## On the lattice parameter c and Young's modulus of crystals of space group R-3m that contain germanium

For 6 crystals of space group R-3m that contain germanium, the lattice parameter c and Young's modulus were calculated with PBE using CP2K 2026.2, and the results are given in the following table.

<table>
<tr><th>crystal</th><th>c (Å)</th><th>Young's modulus (GPa)</th></tr>
<tr><td>ZnGeN2</td><td>15.339</td><td>199.23</td></tr>
<tr><td>SiGe</td><td>19.405</td><td>133.57</td></tr>
<tr><td>Ge2SeS</td><td>19.242</td><td>112.48</td></tr>
<tr><td>Ge2TeSe</td><td>20.243</td><td>101.32</td></tr>
<tr><td>ZrTaGe2</td><td>18.579</td><td>152.59</td></tr>
<tr><td>TiTaGe2</td><td>18.221</td><td>136.18</td></tr>
</table>

On the whole, where the Young's modulus was higher, the lattice parameter c was smaller. One exception was SiGe, whose Young's modulus of 133.57 GPa was higher than the 112.48 GPa of Ge2SeS, while its lattice parameter c, 19.405 Å, was larger than that of Ge2SeS, 19.242 Å. The Young's modulus ranged from 101.32 GPa for Ge2TeSe to 199.23 GPa for ZnGeN2.